The table below lists the calculated maximum atomic spin moment and maximum gap near the Fermi level of 8 point defects in crystals that contain strontium. All values were obtained with PBEsol in GPAW 26.7.0.

| crystal | crystal structure | defect | max. spin moment of an atom (μB) | max. gap near the Fermi level (eV) |
|---|---|---|---|---|
| SrCu2O2 | I4_1/amd | 12.5% Co | 1.719 | 0.483 |
| Sr2CuTeO6 | I4/m | 8.33% N | 0.607 | 0.817 |
| SrB4S7 | Pmn2_1 | 3.57% As | 0.275 | 1.116 |
| Sr4PtO6 | R-3c | Rh-doped, cell of 44 atoms | 0.526 | 1.980 |
| SrAl4O7 | C2/c | Pb-doped, cell of 48 atoms | 0.186 | 2.468 |
| SrAs2O6 | P-31m | Ge-doped, cell of 27 atoms | 0.053 | 3.564 |
| BaSr3F8 | Pm-3m | La-doped, cell of 24 atoms | 0.132 | 6.150 |
| SrCaF4 | R-3m | Ca vacancy, cell of 23 atoms | 0.154 | 7.109 |

The maximum gap near the Fermi level ranges from 0.483 eV for SrCu2O2 with 12.5% Co up to 7.109 eV for the Ca vacancy in SrCaF4. There is a broad tendency for the maximum atomic spin moment to be smaller in crystals whose maximum gap near the Fermi level is larger. Compare the Ca vacancy in SrCaF4 with Ge-doped SrAs2O6. The maximum gap near the Fermi level is larger for the Ca vacancy in SrCaF4 (7.109 eV against 3.564 eV), but the maximum atomic spin moment of the Ca vacancy in SrCaF4 is larger (0.154 μB against 0.053 μB).